## Calculated band gaps of crystals of space group P3m1

Listed are 13 crystals of space group P3m1 together with their band gaps. The values were calculated in the unnamed code with HSE03. The calculations start from structures that had already been relaxed at the PBEsol level. Unlike the other columns, the mean atomic mass is obtained from the formula alone and not from the calculations.

| crystal | band gap (eV) | mean atomic mass (u) |
|---|---|---|
| LaLuO3 | 5.44 | 72.4 |
| Cu2IBr | 1.98 | 83.5 |
| Mg3Zn2GeO6 | 1.43 | 31.0 |
| MgZnGeO3 | 1.15 | 35.1 |
| Al6Sb3As2P | 0.93 | 59.0 |
| MgZnHgO3 | 0.80 | 56.4 |
| AlGa5SbAs5 | 0.31 | 72.7 |
| TiVCN | 0.00 | 31.2 |
| ZrCrCN | 0.00 | 42.3 |
| B3SbAsN | 0.00 | 40.5 |
| Al3SbAsN | 0.00 | 48.6 |
| Ga3SbAsN | 0.00 | 70.0 |
| In3SbAsN | 0.00 | 92.5 |

The values of the mean atomic mass and of the band gap appear largely unrelated in the present selection. Averaged over the 4 crystals that contain oxygen, the band gap is 2.21 eV. For the others it is 0.36 eV.